Calculations with revPBE in GPAW gave the band gaps shown here. The set covers 7 crystals of space group P-43m. The crystal structures were relaxed beforehand with PBE. The mean atomic mass was not computed in these runs. It is set by the composition.

```
crystal   band gap (eV)  mean atomic mass (u)
SiC7              2.737                  14.0
B4PN3             1.729                  14.5
SnC7              1.490                  25.3
Mg3Zn3P4          0.835                  39.3
B4P3N             0.751                  18.8
GaCuSi            0.000                  53.8
Zn3Hg3P4          0.000                  92.2
```

In most cases, where the mean atomic mass is higher, the band gap is smaller. Compare SnC7 and B4P3N. SnC7 has the higher mean atomic mass, 25.3 u against 18.8 u. Its band gap, 1.490 eV, is still larger than the 0.751 eV of B4P3N. The band gaps here come from revPBE. They are usually smaller than measured values.